Computed values of work function and density of states near the Fermi level for films with (100) faces

The following table gives 10 films with (100) faces together with their work function and density of states near the Fermi level, as obtained from WC calculations run in GPAW. The structures themselves come from an earlier relaxation with r2SCAN, not from the method used for the properties.

\begin{tabular}{lrrrr}
\hline
crystal & crystal structure & film & work function (eV) & DOS within 0.2 eV of the Fermi level (states/eV per atom) \\
\hline
Zr2TaGe2(100) & P4/mbm & 6.9 Å & 3.8 & 1.07 \\
NiRuMo(100) & C2/m & 9.3 Å & 4.5 & 1.04 \\
IrW(100) & Pmma & 4.4 Å & 5.0 & 0.88 \\
W2MoSi6(100) & C2/m & 3.9 Å & 4.8 & 0.84 \\
Ti2SiGe(100) & C2/m & 8.7 Å & 3.7 & 0.70 \\
NiAg2Sn(100) & P4/nmm & 4.2 Å & 4.3 & 0.57 \\
NiPtGe2(100) & Pmn2\_1 & 5.4 Å & 4.6 & 0.54 \\
WMoSi4(100) & Cmmm & 9.0 Å & 4.4 & 0.47 \\
BaMgSi(100) & P4/nmm & 9.2 Å & 2.5 & 0.25 \\
Si2GeSnC2(100) & I-4m2 & 6.9 Å & 4.5 & 0.25 \\
\hline
\end{tabular}

If we separate out the 5 crystals that contain silicon, their density of states near the Fermi level averages 0.50 states/eV per atom, against 0.82 states/eV per atom for the others. The work function and the density of states near the Fermi level seem to vary independently in this set of crystals, with no clear pattern linking them.